Computed values of elastic constant C12 and Debye temperature for crystals that contain tin

The following values of elastic constant C12 and Debye temperature were obtained from MACE-MPA-0 calculations in MACE 0.3.16 for 16 crystals that contain tin. These calculations say nothing about whether each crystal can be made. Some of them exist only on paper.

| crystal | C12 (GPa) | elastic Debye temperature (K) |
|---|---|---|
| Na2SnBiAsS6 (P3) | 26 | 181.24 |
| LiInSn (half-Heusler) | 26 | 150.78 |
| Pt3SnTe8 (P-3m1) | 44 | 186.44 |
| BeCdSn2As4 (I-42m) | 49 | 230.33 |
| Si3Sn5 (P-43m) | 49 | 220.29 |
| Si3Sn (P3m1) | 51 | 347.80 |
| ZrSnC2 (P-4m2) | 54 | 264.75 |
| YSn3 (Cu3Au type) | 54 | 181.04 |
| LiLaSn2O6 (P4/mmm) | 73 | 488.61 |
| Mg4SiSn3N8 (P3m1) | 104 | 497.74 |
| NaTiSnBiO6 (R3) | 105 | 453.77 |
| Y2SnPbO6 (R-3) | 106 | 353.09 |
| Ge3Sn3N8 (R-3m) | 107 | 559.19 |
| BaAl2SnO6 (R3) | 112 | 494.00 |
| AlInSn2O6 (R3) | 127 | 395.30 |
| Zn3CdSiSnO8 (R3m) | 138 | 304.95 |

The elastic constant C12 broadly follows the Debye temperature: where the Debye temperature is higher, the elastic constant C12 is mostly higher too. An exception is found in Mg4SiSn3N8 and Zn3CdSiSnO8: although the Debye temperature of Mg4SiSn3N8 is higher (497.74 K against 304.95 K), its elastic constant C12 is lower than that of Zn3CdSiSnO8 (104 GPa against 138 GPa). The mean elastic constant C12 is 110 GPa for the 6 crystals that contain oxygen and 56 GPa for the others. For Si3Sn and Y2SnPbO6, the Debye temperature is nearly equal (347.80 K and 353.09 K), while the elastic constant C12 differs markedly (51 GPa and 106 GPa).